### Calculated volume per atom and maximum atomic spin moment of crystals that contain gadolinium

Listed below are 15 crystals that contain gadolinium with their volume per atom and maximum atomic spin moment, as computed with r2SCAN in the unnamed code. Unlike the other columns, the mean atomic mass is obtained directly from the formula and not from the calculations.

```
crystal	structure	mean atomic mass (u)	volume per atom (Å³)	max. spin moment of an atom (μB)
GdCd	CsCl type	134.8	26.55	7.372
GdNiSb	half-Heusler	112.6	21.59	7.032
Gd2O3	Ia-3	72.5	15.75	6.862
Gd3GaO6	Cm	63.7	15.02	6.903
GdLu4Y3O12	Pm	65.8	13.54	6.915
GdNbO4	I4_1/a	52.4	12.79	6.939
GdGaO3	C2/m	55.0	12.77	6.899
GdScO3	Pnma	50.0	12.51	6.917
GdYSc2O6	Pmn2_1	43.2	12.38	6.915
GdY3Sc4O12	Pm	39.8	12.32	6.915
Gd2Ti2O7	Fd-3m	47.5	11.98	6.823
LaGdV2O6	P4/mmm	49.4	11.61	6.959
GdGaO3	R3c	55.0	11.20	6.858
GdY3Al4O12	Pm	36.2	10.23	6.921
GdB6	Pm-3m	31.7	9.85	6.922
```

The volume per atom does not vary in any consistent way with the maximum atomic spin moment among these crystals. Of the crystals listed, GdCd has the largest maximum atomic spin moment (7.372 μB) and Gd2Ti2O7 the smallest (6.823 μB).